# The maximum gap near the Fermi level, defect formation energy and maximum shift of a host atom of sulfur interstitials

The table covers 8 sulfur interstitials. For each one it lists the maximum gap near the Fermi level, defect formation energy and maximum shift of a host atom, as calculated in the unnamed plane-wave code with PBEsol.

| crystal | crystal structure | defect | max. gap near the Fermi level (eV) | defect formation energy (eV) | max. shift of a host atom (Å) |
|---|---|---|---|---|---|
| Na2H6SeSO10 | P1 | S interstitial, cell of 41 atoms | 2.822 | 0.34 | 1.14 |
| ZnGa2S4 | I-4 | S interstitial, cell of 36 atoms | 1.806 | 1.91 | 1.21 |
| MgZnCd2S4 | Pm | S interstitial, −1.2% biaxial strain in the (001) plane, cell of 33 atoms | 1.608 | 0.88 | 1.14 |
| ZnS | R3m | S interstitial, cell of 31 atoms | 1.285 | 3.92 | 1.28 |
| Ga3In2P3S3 | Pmm2 | S interstitial, cell of 34 atoms | 1.246 | 0.46 | 1.37 |
| MgZnCd2TeS3 | Pm | S interstitial, cell of 33 atoms | 0.875 | 1.20 | 1.00 |
| CdS | zinc blende | S interstitial, cell of 33 atoms | 0.722 | 1.54 | 1.10 |
| Zn3TeSeS | P3m1 | S interstitial, cell of 37 atoms | 0.253 | 1.24 | 0.94 |

The defect formation energy runs from 0.34 eV for the S interstitial in Na2H6SeSO10 up to 3.92 eV for the S interstitial in ZnS. For this set of crystals, defect formation energy and maximum gap near the Fermi level appear to be unrelated. Averaged over the 5 crystals that contain zinc, the defect formation energy is 1.83 eV, compared with 0.78 eV for the remaining ones.